# Volume per atom and maximum zone-centre phonon frequency without LO shift of crystals of space group P2_1/m

The table lists volume per atom and maximum zone-centre phonon frequency without LO shift for 9 crystals of space group P2_1/m, calculated with MACE-MPA-0 in MACE 0.3.16. The mean atomic mass column comes from the formula alone.

```
crystal     volume per atom (Å³)  max. phonon at Γ, no LO shift (cm⁻¹)  mean atomic mass (u)
NiCuAgSn                    15.5                                192.42                 87.20
CuAg                        15.1                                196.59                 85.71
Co2NiPd                     12.2                                261.90                 70.74
Zr2NiPtSi2                  15.9                                351.77                 82.07
NiPdSi2                     13.4                                352.25                 55.32
HfTiSiGe                    16.6                                389.29                 81.77
Si2GeP4                     21.9                                494.92                 36.10
Hf2GeN4                     14.7                                673.95                 69.38
LiClO3                      13.4                                950.24                 18.08
```

The maximum zone-centre phonon frequency without LO shift is highest for LiClO3 (950.24 cm⁻¹) and lowest for NiCuAgSn (192.42 cm⁻¹). In most cases a crystal with a higher maximum zone-centre phonon frequency without LO shift has a lower mean atomic mass. Zr2NiPtSi2 is an exception: its maximum zone-centre phonon frequency without LO shift is higher than that of Co2NiPd (351.77 cm⁻¹ against 261.90 cm⁻¹), yet its mean atomic mass is higher (82.07 u against 70.74 u). Averaged over the 4 crystals that contain nickel, the maximum zone-centre phonon frequency without LO shift is 289.58 cm⁻¹. Over the others it is 541.00 cm⁻¹.